### Calculated net spin moment per atom, degree of spin polarisation near the Fermi level and density of states near the Fermi level for crystals that contain nickel

This log entry collects the net spin moment per atom, degree of spin polarisation near the Fermi level and density of states near the Fermi level of 10 crystals that contain nickel, calculated at the LDA level in VASP. The geometries used here come from an earlier relaxation with r2SCAN.

| crystal | net moment per atom (μB) | degree of spin polarisation (%) | DOS within 0.2 eV of the Fermi level (states/eV per atom) |
|---|---|---|---|
| InNi3 (P6_3/mmc) | 0.09 | 25 | 1.26 |
| CoNiSn2 (Pmma) | 0.15 | 31 | 0.75 |
| BaNi3O4 (Cmmm) | 0.22 | 49 | 0.77 |
| Fe2NiSe4 (C2/m) | 0.50 | 41 | 1.03 |
| Co4NiGe (P-6m2) | 0.82 | 66 | 1.45 |
| Fe2NiPt5 (I4/mmm) | 1.08 | 55 | 1.22 |
| MnNi3 (Cu3Au type) | 1.09 | 17 | 1.34 |
| MnFeNi3Pd3 (Pmmm) | 1.19 | 36 | 0.76 |
| Co7Ni2 (P-31m) | 1.36 | 69 | 1.11 |
| Fe7Ni2 (P-31m) | 2.08 | 32 | 1.25 |

Plotted against each other, density of states near the Fermi level and net spin moment per atom scatter without a clear trend in this set. Range of density of states near the Fermi level: from 0.75 states/eV per atom for CoNiSn2 up to 1.45 states/eV per atom for Co4NiGe.